## Ionisation energy and band gap for a set of films that contain tellurium

Calculations with rSCAN in GPAW 26.7.0 were carried out for 7 films that contain tellurium, and the resulting ionisation energy and band gap are tabulated below. All structures used here had been relaxed beforehand, with PBE.

```
crystal           crystal structure    film  ionisation energy (eV)  band gap (eV)
Ge2TeS(010)                      Cm   4.0 Å                    5.27          1.222
Te5Se(100)                       P2  11.6 Å                    5.27          0.449
GaCuTe2(11-20)                 R-3m   4.0 Å                    5.42          1.486
BeTe(10-10)                wurtzite  13.8 Å                    5.48          2.380
ZnTe(110)               zinc blende  13.1 Å                    5.52          2.000
ZnCd3Te2Se2(010)                 Cm   6.6 Å                    5.75          1.830
Cd2TeS(11-20)                   R3m   4.4 Å                    6.00          2.357
```

As a rule, though not without exceptions, the ionisation energy is higher for those crystals whose band gap is larger. An exception to this is found in BeTe(10-10) and ZnCd3Te2Se2(010). The band gap of BeTe(10-10) is larger (2.380 eV against 1.830 eV), yet its ionisation energy is lower, at 5.48 eV compared with 5.75 eV.